## Density of states near the Fermi level, density and volume per atom for crystals that contain antimony

VASP calculations with PBE+D3 gave the density of states near the Fermi level, density and volume per atom of the 9 crystals that contain antimony tabulated below. The mean atomic mass is taken from the formula, not from any calculation.

```
crystal,structure,DOS within 0.2 eV of the Fermi level (states/eV per atom),density (g/cm³),mean atomic mass (u),volume per atom (Å³)
SbO2,fluorite,0.507,6.96,51.25,12.24
Ga2SbN,P3m1,0.352,5.92,68.80,19.30
SbO2,rutile,0.318,6.18,51.25,13.78
NaSb,P4/mmm,0.307,4.78,72.38,25.14
AlIn2SbN2,Imm2,0.241,5.88,67.73,19.14
SbO2,I4_1/amd,0.231,5.43,51.25,15.66
Cu6SnSb,Pmm2,0.211,9.19,77.72,14.04
LaSb,rock salt,0.141,6.31,130.34,34.28
Ga3SbAsP,P3m1,0.033,4.98,72.80,24.27
```

The density of states near the Fermi level is highest for SbO2 (fluorite) and lowest for Ga3SbAsP, at 0.507 states/eV per atom and 0.033 states/eV per atom. Mean atomic mass and density of states near the Fermi level tend to run opposite ways: a higher mean atomic mass mostly means a lower density of states near the Fermi level. Against this, Ga2SbN has a higher mean atomic mass than SbO2 (I4_1/amd) (68.80 u against 51.25 u) but a higher density of states near the Fermi level (0.352 states/eV per atom against 0.231 states/eV per atom).